### Results for crystals of space group Pnma that contain aluminium: band gap and mean nearest-neighbour distance

This table collects calculated values of band gap and mean nearest-neighbour distance for 7 crystals of space group Pnma that contain aluminium. The calculations used PBEsol as implemented in the unnamed plane-wave code. The formula alone fixes the mean atomic mass listed in the table.

```
crystal	band gap (eV)	mean atomic mass (u)	mean nearest-neighbour distance (Å)
Al2GeO4F2	4.2	25	1.79
ScAlO3	3.4	24	1.85
YAlO3	5.7	33	1.97
AlSiP3	0.2	30	2.26
Al2Ru	0.0	52	2.56
Al2Os	0.0	81	2.58
TiAl	0.0	37	2.71
```

Where the mean nearest-neighbour distance is larger, the band gap is usually smaller. The tendency does not hold for YAlO3 and Al2GeO4F2. Although the mean nearest-neighbour distance is larger for YAlO3, at 1.97 Å compared with 1.79 Å, its band gap of 5.7 eV is larger than the 4.2 eV of Al2GeO4F2. Averaged over the 3 crystals that contain oxygen, the band gap is 4.4 eV. For the remaining crystals the mean is 0.1 eV.

PBEsol usually gives band gaps that are smaller than measured.